Formation energy, density and density of states near the Fermi level of crystals that contain platinum

Here we look at 14 crystals that contain platinum. Their formation energy, density and density of states near the Fermi level were calculated in the unnamed plane-wave code with r2SCAN, and the table below shows the results.

| crystal | formation energy (eV/atom) | density (g/cm³) | DOS within 0.2 eV of the Fermi level (states/eV per atom) |
|---|---|---|---|
| LaGa3Pt (I4mm) | −0.9185 | 9.0 | 0.42 |
| Cu2Pt (cubic Laves) | −0.0694 | 14.2 | 0.32 |
| AlPt2 (P6_3/mmc) | −0.8431 | 15.7 | 0.29 |
| FeNi4Pd2Pt (P4mm) | −0.0710 | 11.6 | 0.94 |
| YPt2 (cubic Laves) | −1.1867 | 14.2 | 0.52 |
| PdPtSi2 (Pmc2_1) | −0.6036 | 9.9 | 0.26 |
| Fe2PdPt5 (I4/mmm) | −0.2780 | 16.9 | 0.70 |
| Ti2PtMoSi4 (Pm) | −0.4835 | 7.0 | 0.39 |
| Pt4Mo (I4/m) | −0.2804 | 19.2 | 0.88 |
| InPt5Si (P4/mmm) | −0.6018 | 16.7 | 0.39 |
| PtSiGe (half-Heusler) | 0.0360 | 9.7 | 0.37 |
| PdPtSi2 (P2_1/m) | −0.6186 | 9.9 | 0.23 |
| YInPt2Bi (P4/nmm) | −0.6062 | 11.4 | 0.51 |
| BaPt4Si4 (I4/m) | −0.8774 | 10.3 | 0.24 |

As for the formation energy, the two ends of the range are marked by PtSiGe with 0.0360 eV/atom and by YPt2 with −1.1867 eV/atom. If you compare the density of states near the Fermi level with the formation energy, you will not find a consistent pattern in this table. With densities of states near the Fermi level of 0.52 states/eV per atom and 0.51 states/eV per atom, YPt2 and YInPt2Bi are practically alike in this respect, but their formation energies of −1.1867 eV/atom and −0.6062 eV/atom are clearly apart.